### Crystals of space group P4/mmm: computed densities of states near the Fermi level

For 14 crystals of space group P4/mmm, the densities of states near the Fermi level were obtained from PBE+rVV10L calculations carried out in VASP, and the results are compiled below. The geometries used here were obtained from an earlier relaxation with PBE. Mean atomic masses were obtained from the formulae rather than from the calculations.

```
crystal,mean atomic mass (u),DOS within 0.2 eV of the Fermi level (states/eV per atom)
SrMgH4,19,0.055
Ca2LiInO4,33,0.118
SrZnH4,26,0.120
Ca2LiGaO4,28,0.194
Sr2TiNbO6,41,0.201
Sr2NbRuO6,47,0.245
InAu,156,0.314
LaGa6Pd,83,0.325
GaCu6Pt,81,0.358
MnGa,62,0.481
Hf2SN,101,0.511
WMo,140,0.541
La2AlBiO6,61,0.552
TiNbRu2,86,0.800
```

A broad positive correlation between density of states near the Fermi level and mean atomic mass is observed, with a higher density of states near the Fermi level mostly going together with a higher mean atomic mass. This tendency is not followed by La2AlBiO6 and InAu. Although the density of states near the Fermi level of La2AlBiO6 is higher (0.552 states/eV per atom against 0.314 states/eV per atom), its mean atomic mass of 61 u is lower than the 156 u of InAu. With 0.800 states/eV per atom, the density of states near the Fermi level of TiNbRu2 is the highest in the set. The lowest density of states near the Fermi level, 0.055 states/eV per atom, is calculated for SrMgH4.